Calculated shear modulus and c-axis product of resistivity and mean free path of crystals of space group I4/mmm

For 10 crystals of space group I4/mmm, I calculated the shear modulus and c-axis product of resistivity and mean free path with PBEsol in the unnamed plane-wave code. The results are in the table below.

| crystal | shear modulus (GPa) | c-axis product of resistivity and mean free path (×10⁻¹⁶ Ω m²) |
|---|---|---|
| NbSi2 | 138.07 | 15.241 |
| Nb2W3 | 106.53 | 9.406 |
| CuRuW2 | 99.56 | 13.176 |
| Sc2AlC2 | 96.19 | 10.365 |
| TiTaAl2 | 73.57 | 10.185 |
| Ti3Cu2 | 56.77 | 18.771 |
| Cu2AgPt | 53.64 | 8.541 |
| AgPd3 | 50.47 | 8.814 |
| Al3Ag | 25.77 | 7.278 |
| RbO2 | 7.64 | 7.424 |

In the table, NbSi2 has the highest shear modulus and RbO2 the lowest shear modulus, with values of 138.07 GPa and 7.64 GPa respectively. There is a general tendency for the shear modulus to be higher where the c-axis product of resistivity and mean free path is larger. This does not hold for Ti3Cu2 and Nb2W3. The c-axis product of resistivity and mean free path of Ti3Cu2 is larger, at 18.771 ×10⁻¹⁶ Ω m² against 9.406 ×10⁻¹⁶ Ω m², but its shear modulus is lower, at 56.77 GPa against 106.53 GPa. Of the crystals in the table, 3 contain silver. Their mean shear modulus is 43.29 GPa, while that of the others is 82.62 GPa.